For 9 crystals that contain phosphorus, the following table gives the formation energy and density as calculated with MACE-MPA-0+D3(BJ) in MACE 0.3.16. The mean atomic mass is given by the formula and is not a calculated result.

| crystal | formation energy (eV/atom) | mean atomic mass (u) | density (g/cm³) |
|---|---|---|---|
| MgAgPO4 (Cmcm) | −2.1905 | 32.4 | 4.752 |
| Ba2Ca2BiPS (I4mm) | −1.3072 | 89.5 | 4.558 |
| Al3AsP2 (Cc) | −0.5333 | 36.3 | 2.879 |
| NaAg2PS4 (P-42_1m) | −0.4523 | 49.7 | 3.715 |
| Al4Ga2SbAs3P2 (P1) | −0.3776 | 54.7 | 4.007 |
| Al2Ga3As4P (R3m) | −0.3755 | 59.4 | 4.421 |
| Al2BP3 (Imm2) | −0.3501 | 26.3 | 2.566 |
| B4P3N (P-43m) | −0.2995 | 18.8 | 3.063 |
| In4As2PN (I-4) | −0.1048 | 81.8 | 5.716 |

The mean atomic mass and the density largely go together: a higher mean atomic mass usually comes with a higher density. Compared with MgAgPO4, Al4Ga2SbAs3P2 has a higher mean atomic mass, 54.7 u against 32.4 u, but a density that is lower, 4.007 g/cm³ against 4.752 g/cm³. Although the atoms of Al4Ga2SbAs3P2 are heavier than those of MgAgPO4, Al4Ga2SbAs3P2 has the lower density. The volume per atom explains this: 22.647 Å³ for Al4Ga2SbAs3P2 against 11.340 Å³ for MgAgPO4. The density ranges from 2.566 g/cm³ for Al2BP3 to 5.716 g/cm³ for In4As2PN. The mean density is 3.468 g/cm³ among the 4 crystals that contain aluminium and 4.361 g/cm³ among the others.